Crystals that contain gallium: calculated mean nearest-neighbour distance and density

This table summarises the mean nearest-neighbour distance and density of 13 crystals that contain gallium. Each value comes from a PW91 calculation run in GPAW.

| crystal | mean nearest-neighbour distance (Å) | density (g/cm³) |
|---|---|---|
| AlGaO3 (Cm) | 1.857 | 4.591 |
| GaAlN2 (P3m1) | 1.926 | 4.546 |
| ScGaIn2O6 (R3) | 2.051 | 6.108 |
| Ga6As5N (P31m) | 2.282 | 5.212 |
| Ga5InSbAs2P3 (Pm) | 2.452 | 4.725 |
| GaInP2 (P3m1) | 2.457 | 4.313 |
| AlGa2As3 (P3m1) | 2.486 | 4.557 |
| AlGaIn2Se6 (P-6m2) | 2.603 | 5.235 |
| Nb6GaSb (Pm-3) | 2.685 | 8.658 |
| GaIn3Se4 (I-42m) | 2.706 | 5.464 |
| SrZn2Ga2 (P4/nmm) | 2.744 | 5.687 |
| Li3Ga (Fm-3m) | 2.763 | 2.315 |
| GaSe (NiAs type) | 2.782 | 5.757 |

The density does not appear to follow the mean nearest-neighbour distance in any consistent way here. In terms of density, the extremes are Nb6GaSb (8.658 g/cm³) and Li3Ga (2.315 g/cm³). Li3Ga and GaSe have almost the same mean nearest-neighbour distance (2.763 Å and 2.782 Å) but clearly different values of density (2.315 g/cm³ and 5.757 g/cm³).